Mean nearest-neighbour distance and density of states near the Fermi level for crystals of two elements

Calculated values (optB88-vdW, Quantum ESPRESSO 7.5) of the mean nearest-neighbour distance and density of states near the Fermi level are listed for 11 crystals of two elements.

```
crystal  structure  mean nearest-neighbour distance (Å)  DOS within 0.2 eV of the Fermi level (states/eV per atom)
CuO       P4_2/mmc                                 1.95                                                      0.551
SnP3          R-3m                                 2.37                                                      0.236
CuSe      P4_2/mmc                                 2.42                                                      0.359
MoSi2       I4/mmm                                 2.60                                                      0.083
WSi2        I4/mmm                                 2.62                                                      0.087
MgPd     CsCl type                                 2.75                                                      0.408
Ta2Mo       I4/mmm                                 2.78                                                      0.918
MgAg     CsCl type                                 2.87                                                      0.283
CdAg     CsCl type                                 2.92                                                      0.258
AgAu3         Cmmm                                 2.93                                                      0.298
LiMg     CsCl type                                 2.97                                                      0.414
```

The density of states near the Fermi level does not follow the mean nearest-neighbour distance in any clear way. Though MgPd and Ta2Mo differ little in mean nearest-neighbour distance (2.75 Å against 2.78 Å), their densities of states near the Fermi level differ clearly (0.408 states/eV per atom against 0.918 states/eV per atom). Density of states near the Fermi level: maximum 0.918 states/eV per atom (Ta2Mo), minimum 0.083 states/eV per atom (MoSi2).